This entry collects calculated values of the ionisation energy, band gap and electron affinity for 12 films that contain oxygen. All calculations were carried out in VASP at the MS2 level. The calculations start from structures that had already been relaxed at the PBE level.

\begin{tabular}{lrrrrr}
\hline
crystal & crystal structure & film & ionisation energy (eV) & band gap (eV) & electron affinity (eV) \\
\hline
Ba2HfO4(001) & I4/mmm & 20.4 Å & 3.7 & 2.981 & 0.725 \\
LaAuO2(11-20) & R-3m & 7.8 Å & 4.4 & 2.613 & 1.819 \\
YScO3(11-20) & P3m1 & 7.1 Å & 4.6 & 3.118 & 1.447 \\
MgO(110) & rock salt & 12.0 Å & 4.8 & 2.286 & 2.472 \\
AlBiO3(11-20) & R3c & 10.8 Å & 5.8 & 2.417 & 3.404 \\
TeO2(010) & P2\_12\_12\_1 & 10.2 Å & 6.0 & 3.031 & 2.953 \\
ScAlO3(001) & Pnma & 5.0 Å & 6.1 & 3.470 & 2.640 \\
ZrTiO4(100) & I-4m2 & 5.9 Å & 6.8 & 2.891 & 3.876 \\
ZnSnO3(100) & C2/m & 10.4 Å & 6.9 & 1.745 & 5.150 \\
Al2O3(100) & C2/m & 17.4 Å & 7.0 & 4.628 & 2.374 \\
SiGeO4(010) & P2\_12\_12 & 4.7 Å & 8.0 & 4.111 & 3.866 \\
SnO2(100) & rutile & 12.1 Å & 8.3 & 1.637 & 6.634 \\
\hline
\end{tabular}

- In general, a higher ionisation energy goes together with a larger electron affinity in this set, although the relation is not strict.
- An exception is Al2O3(100) compared with AlBiO3(11-20): its ionisation energy is higher, 7.0 eV against 5.8 eV, yet its electron affinity, 2.374 eV, is smaller than the 3.404 eV of AlBiO3(11-20).
- A further exception is SiGeO4(010), whose ionisation energy is higher than that of ZnSnO3(100) (8.0 eV against 6.9 eV), yet whose electron affinity, at 3.866 eV, is smaller than the 5.150 eV found for ZnSnO3(100).
- With 6.634 eV, SnO2(100) shows the largest electron affinity of the set, while Ba2HfO4(001), with 0.725 eV, shows the smallest.